Below are the density of states near the Fermi level, distance to the site's neighbours and change in volume per atom of 11 point defects in crystals that contain niobium. The values come from r2SCAN calculations done in VASP, not from measurement.

```
crystal    crystal structure                      defect  DOS within 0.4 eV of the Fermi level (states/eV per atom)  mean distance to neighbours (Å)  change in volume (%)
TiNb2N3                 Cmcm                      25% Hf                                                       0.40                            2.215                  1.47
Ta2NbSiC2               I4mm  Hf-doped, cell of 30 atoms                                                       0.28                            2.214                  0.48
TiTaNb2C4               P2/m                      25% Hf                                                       0.30                            2.258                  1.29
Ta2NbSi6                C222  Zr-doped, cell of 36 atoms                                                       0.28                            2.738                  0.95
TaNbN                   P31m   F-doped, cell of 27 atoms                                                       0.44                            2.271                  1.42
Nb                       bcc  Pt-doped, cell of 32 atoms                                                       1.24                            2.849                 -0.93
Zr3NbC4                 R-3m  Hf-doped, cell of 32 atoms                                                       0.20                            2.307                  0.64
Nb3Al                  Pm-3n                    12.5% Mg                                                       1.19                            2.957                  0.62
TaNbN2                  P3m1                    11.1% Mo                                                       0.15                            2.198                 -0.28
Ta7Nb                  Im-3m  Ti-doped, cell of 32 atoms                                                       1.28                            2.868                 -0.21
Ta3Nb5N8                P3m1                     12.5% C                                                       0.21                            2.223                  0.70
```

The distance to the site's neighbours and the density of states near the Fermi level broadly follow each other in this table: where one is larger, the other is mostly higher. An example that does not fit is Hf-doped Zr3NbC4, whose distance to the site's neighbours (2.307 Å) is larger than that of TiNb2N3 with 25% Hf (2.215 Å), although its density of states near the Fermi level (0.20 states/eV per atom) is lower than that of TiNb2N3 with 25% Hf (0.40 states/eV per atom). The highest density of states near the Fermi level belongs to Ti-doped Ta7Nb, at 1.28 states/eV per atom. The lowest belongs to TaNbN2 with 11.1% Mo, at 0.15 states/eV per atom.